Electron affinity, ionisation energy, surface energy and minimum direct gap of films that contain tantalum

VASP calculations at the r2SCAN level gave the electron affinity, ionisation energy, surface energy and minimum direct gap of 12 films that contain tantalum shown in the table.

```
crystal           crystal structure    film  electron affinity (eV)  ionisation energy (eV)  surface energy (J/m²)  minimum direct gap (eV)
TaNbAsP(010)                   Imm2   3.4 Å                    4.87                    5.04                    1.9                    0.169
TaC(110)                zinc blende   6.8 Å                    4.04                    4.33                    2.3                    0.329
TaNO(100)                    P2_1/c   9.8 Å                    5.09                    7.09                    1.5                    1.993
TaTlS3(010)                    Pnma   6.9 Å                    3.97                    6.27                    0.2                    2.299
Ba2YTaO6(110)                 Fm-3m   8.9 Å                    2.79                    5.47                    1.5                    2.672
LaTi2TaO8(100)                I-4m2  10.6 Å                    3.85                    6.99                    0.3                    3.220
Li2TaNbO6(11-20)                R-3   7.7 Å                    4.01                    7.19                    1.3                    3.222
Ba2TaBiO6(010)                 C2/m   6.1 Å                    2.08                    5.49                    0.5                    3.443
Ta2ZnO6(100)               P4_2/mnm   7.1 Å                    4.16                    7.72                    1.1                    3.611
ScTaO4(001)                    P2_1  15.4 Å                    0.95                    4.62                    1.9                    3.686
LiTaO3(11-20)                   R3c   5.2 Å                    2.17                    6.59                    1.2                    4.426
LaTaO4(010)                    P2/c   5.7 Å                    2.20                    7.10                    0.7                    4.898
```

The electron affinity ranges from 0.95 eV for ScTaO4(001) to 5.09 eV for TaNO(100). There is a tendency for the electron affinity to be smaller in crystals whose minimum direct gap is larger. Ta2ZnO6(100) has a larger minimum direct gap than Ba2YTaO6(110) (3.611 eV against 2.672 eV), but its electron affinity is larger (4.16 eV against 2.79 eV). The mean electron affinity is 3.03 eV for the 9 crystals that contain oxygen and 4.29 eV for all other crystals in the table.